Each row of the table is one of 20 films with (010) faces, and the columns give the density of states near the Fermi level, surface energy and work function. These values were obtained by calculation with r2SCAN in VASP.

```
crystal,crystal structure,film,DOS within 0.2 eV of the Fermi level (states/eV per atom),surface energy (J/m²),work function (eV)
TiRuO4(010),Cmmm,9.9 Å,0.286,0.770,5.905
NiSb2(010),Pnnm,9.4 Å,0.504,0.811,4.666
TiMo2S4(010),C2/m,6.3 Å,0.800,1.040,4.733
PdSn(010),Pnma,7.9 Å,0.390,1.113,4.364
NiPdGe2(010),P2_1/m,7.0 Å,0.422,1.384,4.571
TiPtGe2(010),Pmc2_1,6.4 Å,0.545,1.407,4.796
TiPdSi2(010),P2_1/m,7.0 Å,0.559,1.431,4.560
MoAs2(010),C2/m,6.6 Å,0.647,1.475,4.642
NiGe(010),Pnma,6.9 Å,0.469,1.609,4.668
Ti3CN2(010),Cmmm,19.1 Å,0.341,1.664,3.324
NiSi(010),Pmmn,13.1 Å,0.302,1.780,4.924
TiNbAl6(010),C2/m,7.6 Å,0.563,2.079,4.403
YNiC2(010),Amm2,4.5 Å,0.701,2.235,4.021
VCrAs2(010),Pmc2_1,6.2 Å,0.820,2.270,3.366
CoNiGe2(010),Pmn2_1,5.3 Å,0.947,2.287,4.724
Zr3Ru2MoSi3(010),Amm2,11.8 Å,0.579,2.633,3.934
Nb2AsP(010),Imm2,5.1 Å,0.915,2.650,4.448
UReB4(010),Cmmm,9.3 Å,0.617,2.795,3.129
TaW(010),Cmme,6.9 Å,0.925,3.067,4.877
Nb3CN2(010),Amm2,4.6 Å,1.135,3.322,4.110
```

For density of states near the Fermi level, the table runs from 0.286 states/eV per atom for TiRuO4(010) up to 1.135 states/eV per atom for Nb3CN2(010). Sort the rows by surface energy and the density of states near the Fermi level mostly climbs along with it, so a higher surface energy usually means a higher density of states near the Fermi level. The trend breaks for NiSi(010) and TiMo2S4(010): NiSi(010) has a higher surface energy (1.780 J/m², against 1.040 J/m² for TiMo2S4(010)), but the density of states near the Fermi level of NiSi(010) is lower, at 0.302 states/eV per atom against 0.800 states/eV per atom. Ti3CN2(010) and NiSb2(010) break the trend as well: Ti3CN2(010) has the higher surface energy (1.664 J/m² against 0.811 J/m²), yet its density of states near the Fermi level of 0.341 states/eV per atom is lower than the 0.504 states/eV per atom of NiSb2(010). If we take only the crystals that contain niobium, there are 3 of them, and their mean density of states near the Fermi level is 0.871 states/eV per atom. The remaining ones come to 0.580 states/eV per atom.